We calculated the bulk modulus, Debye temperature and estimated Vickers hardness of 10 crystals that contain phosphorus. The method was PET-OMAD-S, and the program was UPET.

| crystal | structure | bulk modulus (GPa) | elastic Debye temperature (K) | estimated Vickers hardness (GPa) |
|---|---|---|---|---|
| In4Sb3P | Pmm2 | 45.80 | 201.4 | 3.1 |
| Al2In3Sb3P2 | Imm2 | 54.05 | 237.0 | 3.4 |
| In3SbP2 | P3m1 | 53.62 | 236.4 | 3.7 |
| AlGaIn8As4P6 | P1 | 62.03 | 277.5 | 4.5 |
| AlIn4AsP4 | R3m | 64.49 | 293.5 | 4.6 |
| Al3SbAsP | P3m1 | 63.48 | 348.4 | 4.9 |
| Al4GaIn3As2P6 | Cm | 71.31 | 347.4 | 5.2 |
| InB2SbP2 | P3m1 | 90.98 | 396.4 | 7.3 |
| GaB4P5 | Cm | 141.19 | 763.4 | 15.4 |
| B4AsP3 | Cm | 152.90 | 843.1 | 19.1 |

Of all crystals here, B4AsP3 has the highest Debye temperature. Its value is 843.1 K. The lowest Debye temperature belongs to In4Sb3P, with 201.4 K. The Debye temperature and the estimated Vickers hardness tend to rise together. A higher Debye temperature usually comes with a higher estimated Vickers hardness. Compare Al2In3Sb3P2 and In3SbP2: Debye temperature 237.0 K and 236.4 K, estimated Vickers hardness 3.4 GPa and 3.7 GPa. Here the crystal with the higher Debye temperature has the lower estimated Vickers hardness, against the trend.